Results for point defects in crystals that contain magnesium: maximum gap near the Fermi level and substitution energy

Below are the maximum gap near the Fermi level and substitution energy of 7 point defects in crystals that contain magnesium. All values come from PBE calculations run in VASP 6.6.1.

```
crystal    crystal structure                      defect  max. gap near the Fermi level (eV)  substitution energy (eV)
MgSiN2                  R-3m  Au-doped, cell of 28 atoms                                2.33                     6.694
Mg4ZnO5                 R-3m   N-doped, cell of 40 atoms                                2.49                     5.071
Mg4SiSnO8              F-43m  Cd-doped, cell of 28 atoms                                2.01                     4.097
Mg2SiSnN4                I-4   C-doped, cell of 40 atoms                                1.01                     3.626
MgZnO2                    Pm  Ga-doped, cell of 24 atoms                                1.74                     1.008
Mg3Zn2O5                Immm  Ga-doped, cell of 50 atoms                                2.29                     0.950
MgZn4CdO6               P3m1  In-doped, cell of 36 atoms                                0.25                     0.344
```

- In general, a larger maximum gap near the Fermi level goes with a higher substitution energy in this table.
- Compare Ga-doped Mg3Zn2O5 and C-doped Mg2SiSnN4: the maximum gap near the Fermi level is 2.29 eV for Ga-doped Mg3Zn2O5 and 1.01 eV for C-doped Mg2SiSnN4, so Ga-doped Mg3Zn2O5 has the larger maximum gap near the Fermi level. Its substitution energy is nevertheless lower, at 0.950 eV against 3.626 eV.
- Au-doped MgSiN2 shows the highest substitution energy in the table (6.694 eV). The lowest substitution energy belongs to In-doped MgZn4CdO6 (0.344 eV).